A survey of electron affinity, ionisation energy and band gap in films that contain germanium

What follows is a table of 12 films that contain germanium, each given with its electron affinity, ionisation energy and band gap. None of these figures was measured: they come from calculations with HSE06@PBE, carried out in GPAW. The atomic positions and cell shapes come from a prior relaxation at the PBE level.

```
crystal	crystal structure	film	electron affinity (eV)	ionisation energy (eV)	band gap (eV)
SiGeO4(001)	P2_1/c	7.1 Å	3.675	8.54	4.9
Ge2SnTe2Se(010)	Cm	8.5 Å	3.755	4.95	1.2
SiGe2(100)	C2/m	18.0 Å, H-capped	3.384	4.68	1.3
Ga2SiGeO7(010)	Cm	12.2 Å	4.963	8.57	3.6
CaMgGe(110)	half-Heusler	4.8 Å	2.520	3.46	0.9
GeSiC2(110)	I-42d	7.9 Å, H-capped	2.230	5.42	3.2
Si2Ge(001)	C2/m	19.2 Å, H-capped	3.429	4.81	1.4
ZrGeO4(100)	I-4m2	7.7 Å	3.563	7.91	4.3
MgGeN2(100)	Pna2_1	8.3 Å	3.291	5.75	2.5
MgGeP2(110)	I-42d	6.2 Å	4.511	5.77	1.3
HfGeO4(100)	Cmmm	16.5 Å	6.507	9.07	2.6
GeO2(001)	rutile	10.2 Å	6.303	8.38	2.1
```

Of all the entries, HfGeO4(100) shows the highest ionisation energy and CaMgGe(110) the lowest: 9.07 eV against 3.46 eV. There is a general tendency for the ionisation energy to be higher where the electron affinity is larger. One departure from the rule concerns SiGe2(100) and GeSiC2(110). Although SiGe2(100) has the larger electron affinity (3.384 eV, compared with 2.230 eV), its ionisation energy of 4.68 eV is lower than the 5.42 eV of GeSiC2(110).